Each row below is one of 6 crystals of space group Pm that contain selenium, with its lattice parameter c, mean nearest-neighbour distance, density and band gap as calculated by SIESTA 5.4.2 using PW91.

```
crystal    c (Å)  mean nearest-neighbour distance (Å)  density (g/cm³)  band gap (eV)
Sn2Te3Se   7.618                               2.9139             5.84           0.00
Hf2Te3Se   7.001                               2.7996             7.21           0.00
Pt2Te3Se   6.974                               2.6777             9.29           0.00
LiSbSeS    5.834                               2.6315             4.21           0.00
ZnHgSe2O8  5.036                               1.7921             5.66           1.17
ZnHgSeSO8  4.939                               1.7095             5.42           1.61
```

Among the crystals in the table, Sn2Te3Se has the largest mean nearest-neighbour distance at 2.9139 Å, and ZnHgSeSO8 has the smallest at 1.7095 Å. Sorting the crystals by mean nearest-neighbour distance gives exactly the same order as sorting them by lattice parameter c, with no exceptions.